### Crystals of space group Cmm2: formation energy, mean nearest-neighbour distance, lattice parameter c and density

For 10 crystals of space group Cmm2, the formation energy, mean nearest-neighbour distance, lattice parameter c and density listed here come from calculations with PET-MAD-S 1.6+D3(BJ), carried out in UPET.

| crystal | formation energy (eV/atom) | mean nearest-neighbour distance (Å) | c (Å) | density (g/cm³) |
|---|---|---|---|---|
| AlB7N8 | −1.2449 | 1.467 | 4.466 | 2.311 |
| InB7N8 | −0.8739 | 1.488 | 4.560 | 3.234 |
| Y3Al5N8 | −1.4977 | 2.074 | 6.209 | 4.987 |
| Sc5Al3N8 | −1.9458 | 2.097 | 6.090 | 4.304 |
| Sc5Al2InN8 | −1.7432 | 2.147 | 6.200 | 4.928 |
| Sc5In3N8 | −1.4371 | 2.237 | 6.396 | 6.067 |
| Y3Sc5N8 | −2.1625 | 2.265 | 6.563 | 5.035 |
| Cu2WSe2S2 | −0.4639 | 2.285 | 5.408 | 5.581 |
| Y3In5N8 | −0.8009 | 2.323 | 6.603 | 7.514 |
| ZnCd3Te2S2 | −0.6794 | 2.512 | 6.065 | 5.382 |

- The lattice parameter c spans a range from 4.466 Å for AlB7N8 up to 6.603 Å for Y3In5N8.
- As a rule, crystals with a larger lattice parameter c here also have a higher density, though the pattern is not without exceptions.
- The comparison between Y3Al5N8 and Cu2WSe2S2 breaks the pattern. The lattice parameter c is 6.209 Å for Y3Al5N8 and 5.408 Å for Cu2WSe2S2, but the density of Y3Al5N8, 4.987 g/cm³, is lower than the 5.581 g/cm³ found for Cu2WSe2S2.
- With a lattice parameter c of 6.563 Å for Y3Sc5N8 and 6.603 Å for Y3In5N8, the two crystals are nearly matched, but their density is not, at 5.035 g/cm³ and 7.514 g/cm³.
- A mean lattice parameter c of 6.458 Å for the 3 crystals that contain yttrium stands against 5.598 Å for all the others.

It is worth keeping in mind that such calculations do not reveal whether every one of these crystals can be synthesised. Some are known only as theoretical structures.